### Calculated electron affinity and band gap for films with (110) faces

Below you'll find the electron affinity and band gap of 8 films with (110) faces. Everything was calculated in Quantum ESPRESSO 7.5 at the WC level. For the structures, we started from ones relaxed with PBEsol.

```
crystal          crystal structure                    film  electron affinity (eV)  band gap (eV)
AlSb(110)              zinc blende                  15.2 Å                    4.39          0.474
Sc4AlN5(110)                  C2/m                   8.8 Å                    2.55          0.691
Cs2PtI2Br4(110)                  –   8 Å, I at the surface                    4.74          0.897
GaAlN2(110)                      –  8 Å, Al at the surface                    3.42          0.979
Si(110)                    diamond         5.8 Å, H-capped                    3.45          1.389
AlN(110)               zinc blende                   9.3 Å                    3.13          2.597
ZrO2(110)                        –  7 Å, Zr at the surface                    2.62          3.257
SiO2(110)                   rutile                  14.8 Å                    4.04          3.853
```

Between band gap and electron affinity there's no clear relation in this table. The 4 crystals that contain aluminium have a mean band gap of 1.185 eV, the rest 2.349 eV. The largest band gap in the table belongs to SiO2(110), at 3.853 eV, and the smallest to AlSb(110), at 0.474 eV.